# Calculated change in volume per atom, substitution energy and distance to the site's neighbours of point defects in crystals that contain tin

Listed here are the change in volume per atom, substitution energy and distance to the site's neighbours of 9 point defects in crystals that contain tin, as obtained from PET-OMAD-S calculations run in UPET.

```
crystal	crystal structure	defect	change in volume (%)	substitution energy (eV)	mean distance to neighbours (Å)
SiSn	Pmma	S-doped, cell of 32 atoms	-2.2	-0.741	2.722
Rh2IrSn	I4/mmm	Ag-doped, cell of 32 atoms	0.6	0.014	2.812
Cu2HgSnS4	I-42m	Ag-doped, cell of 32 atoms	-0.9	0.115	2.486
Si4Ge5Sn	R3m	Al-doped, cell of 30 atoms	0.6	0.130	2.467
Si4Ge2SnC3	R3m	Al-doped, cell of 30 atoms	-0.1	0.198	1.954
LiScSn	half-Heusler	Cd-doped, cell of 24 atoms	2.2	0.246	2.832
MoSn3S8	R-3m	Sb-doped, cell of 24 atoms	3.3	0.293	2.561
Si2GeSn	P-4m2	Sb-doped, cell of 32 atoms	2.0	0.358	2.731
SiGe2Sn	Pm	Bi-doped, cell of 24 atoms	4.1	0.784	2.733
```

The substitution energy ranges from -0.741 eV for S-doped SiSn to 0.784 eV for Bi-doped SiGe2Sn. There is a tendency for the substitution energy to be higher when the change in volume per atom is larger. One exception is Ag-doped Rh2IrSn. Its change in volume per atom is larger than that of Al-doped Si4Ge2SnC3 (0.6 % against -0.1 %), and still its substitution energy, at 0.014 eV, is lower than that of Al-doped Si4Ge2SnC3, at 0.198 eV. The mean substitution energy is 0.367 eV for the 4 crystals that contain germanium and -0.015 eV for all others. We treat the defects as neutral, and the energies given are for exchange of atoms with the pure elements.